Crystals of the NiAs type, density and volume per atom

Calculated density and volume per atom for 12 crystals of the NiAs type (LDA, VASP 6.6.1). The mean atomic mass is not a calculated result but follows from the formula.

| crystal | density (g/cm³) | volume per atom (Å³) | mean atomic mass (u) |
|---|---|---|---|
| KI | 3.45 | 39.9 | 83.0 |
| KBr | 3.04 | 32.6 | 59.5 |
| CsH | 3.90 | 28.5 | 67.0 |
| KCl | 2.19 | 28.2 | 37.3 |
| LaSc | 5.73 | 26.7 | 91.9 |
| MgTe | 5.06 | 24.9 | 76.0 |
| PdBi | 12.11 | 21.6 | 157.7 |
| RhBi | 12.82 | 20.2 | 155.9 |
| InCu | 8.40 | 17.6 | 89.2 |
| KF | 2.80 | 17.2 | 29.0 |
| CuAs | 7.62 | 15.1 | 69.2 |
| HfB | 11.18 | 14.1 | 94.7 |

RhBi has the highest density, at 12.82 g/cm³. KCl has the lowest, at 2.19 g/cm³. Where the mean atomic mass is higher, the density tends to be higher as well. KI goes against this: its mean atomic mass is higher than that of CuAs (83.0 u against 69.2 u), yet its density of 3.45 g/cm³ is lower than the 7.62 g/cm³ of CuAs. Although its atoms are heavier, KI is less dense than CuAs because its volume per atom is larger, 39.9 Å³ compared with 15.1 Å³. The density shows no steady trend as one element is swapped for the next down its group (KF 2.80 g/cm³, KCl 2.19 g/cm³, KBr 3.04 g/cm³, KI 3.45 g/cm³).